**Log entry: maximum shift of a host atom, defect formation energy, maximum gap near the Fermi level and outward shift of the neighbours of point defects in crystals that contain arsenic**

The table below lists maximum shift of a host atom, defect formation energy, maximum gap near the Fermi level and outward shift of the neighbours for 10 point defects in crystals that contain arsenic, all calculated with PBEsol in VASP.

```
crystal      crystal structure                                                               defect  max. shift of a host atom (Å)  defect formation energy (eV)  max. gap near the Fermi level (eV)  mean outward shift of neighbours (Å)
NaAs3H2O9                  P-1                           As vacancy (site 1 of 3), cell of 29 atoms                          1.599                          8.05                               1.232                                -0.428
ZnSiAs2                  I-42d  Si vacancy, −1% biaxial strain in the (001) plane, cell of 31 atoms                          0.307                          3.02                               0.731                                -0.304
Ga3AsP2                   Imm2                  Ga vacancy (next to 1 As and 3 P), cell of 29 atoms                          0.305                          4.00                               1.220                                -0.219
Al4Ga2As3P3                 Pm                           Al vacancy (site 2 of 4), cell of 23 atoms                          0.280                          3.90                               0.999                                -0.181
In4AsP3                  I-42m                                         As vacancy, cell of 31 atoms                          0.257                          2.53                               0.396                                -0.248
Ga2In2AsP3                 R3m           In-on-Ga antisite (next to 1 As and 3 P), cell of 32 atoms                          0.163                          0.23                               0.218                                 0.116
Ga4SbAs2P                 Pmm2                    Sb-on-As antisite (site 2 of 2), cell of 32 atoms                          0.160                          0.53                               0.273                                 0.127
Al6AsP5                  P-4m2                                   P-on-As antisite, cell of 48 atoms                          0.060                         -0.32                               1.323                                -0.059
AlGa2As2P                I-4m2                                  Al-on-Ga antisite, cell of 30 atoms                          0.008                         -0.29                               1.355                                 0.004
Al2Ga4As3P3                 Pm                    Ga-on-Al antisite (site 2 of 2), cell of 24 atoms                          0.006                          0.31                               1.109                                -0.003
```

There is a general tendency for a larger maximum shift of a host atom to come with a smaller outward shift of the neighbours. Compare the Sb-on-As antisite in Ga4SbAs2P with the Ga-on-Al antisite in Al2Ga4As3P3: maximum shift of a host atom is 0.160 Å and 0.006 Å, outward shift of the neighbours is 0.127 Å and -0.003 Å. So the Sb-on-As antisite in Ga4SbAs2P has the larger maximum shift of a host atom but the larger outward shift of the neighbours.

Mean outward shift of the neighbours: -0.026 Å for the 6 crystals that contain gallium, -0.260 Å for all others. The Sb-on-As antisite in Ga4SbAs2P comes out with the largest outward shift of the neighbours, 0.127 Å. The smallest outward shift of the neighbours belongs to the As vacancy in NaAs3H2O9, at -0.428 Å. We treat the defects as neutral and give their energies for exchange of atoms with the pure elements.